VASP calculations with r2SCAN give the maximum atomic spin moment, gap between filled and empty levels and substitution energy listed here for 6 point defects in crystals that contain oxygen.

\begin{tabular}{lrrrrr}
\hline
crystal & crystal structure & defect & max. spin moment of an atom (μB) & gap between filled and empty levels (eV) & substitution energy (eV) \\
\hline
MnAlO3 & P-1 & N-doped, cell of 30 atoms & 3.69 & 0.983 & 4.088 \\
GeO2 & P3\_121 & Ni-doped, cell of 27 atoms & 2.08 & 0.505 & 4.964 \\
SrTiO3 & I4/mcm & Ba-doped, cell of 40 atoms & 0.28 & 0.175 & 10.742 \\
Na2MoO4 & spinel & Ta-doped, cell of 56 atoms & 0.20 & 0.000 & 0.631 \\
TiNiO3 & R-3 & Ga-doped, cell of 40 atoms & 1.61 & 0.000 & -0.699 \\
ScAlO3 & R32 & Zn-doped, cell of 40 atoms & 0.12 & 0.000 & 6.118 \\
\hline
\end{tabular}

The gap between filled and empty levels and the maximum atomic spin moment tend to rise together: a larger gap between filled and empty levels mostly comes with a larger maximum atomic spin moment. Compare Ba-doped SrTiO3 and Ga-doped TiNiO3: the gap between filled and empty levels is larger for Ba-doped SrTiO3 (0.175 eV, against 0.000 eV), but the maximum atomic spin moment is smaller (0.28 μB, against 1.61 μB).